For 7 point defects in crystals that contain cadmium, the substitution energy, change in volume per atom and distance to the site's neighbours were calculated in VASP 6.6.1 with r2SCAN. The results are tabulated here.

| crystal | crystal structure | defect | substitution energy (eV) | change in volume (%) | mean distance to neighbours (Å) |
|---|---|---|---|---|---|
| Cd3TeSeS | P3m1 | Br-doped, cell of 36 atoms | 0.71 | 2.6 | 2.9549 |
| ZnCd4Se2S3 | R3m | Cl-doped, cell of 30 atoms | 0.79 | 2.2 | 2.7878 |
| CdGeAs2 | I-42d | Sn-doped, cell of 32 atoms | -0.11 | 1.7 | 2.7055 |
| CdSnAs2 | I-42d | Bi-doped, cell of 32 atoms | 1.15 | 1.3 | 2.7804 |
| Cd2Hg2Te3Se | R3m | Al-doped, cell of 32 atoms | -0.42 | -0.4 | 2.6721 |
| Mg3CdO4 | P-4m2 | Al-doped, cell of 32 atoms | -0.60 | -0.4 | 1.7993 |
| Al2CdTe4 | I4_1/amd | Ga-doped, cell of 28 atoms | 0.86 | -0.8 | 2.7239 |

Of all entries, Bi-doped CdSnAs2 shows the highest substitution energy (1.15 eV) and Al-doped Mg3CdO4 the lowest substitution energy (-0.60 eV). A higher substitution energy mostly goes with a larger distance to the site's neighbours in this table. One case against the trend: for Bi-doped CdSnAs2 the substitution energy is 1.15 eV and the distance to the site's neighbours is 2.7804 Å, for Br-doped Cd3TeSeS the substitution energy is 0.71 eV and the distance to the site's neighbours is 2.9549 Å. The higher substitution energy here comes with the smaller distance to the site's neighbours. The defects considered are neutral, and atoms are exchanged with the pure elements.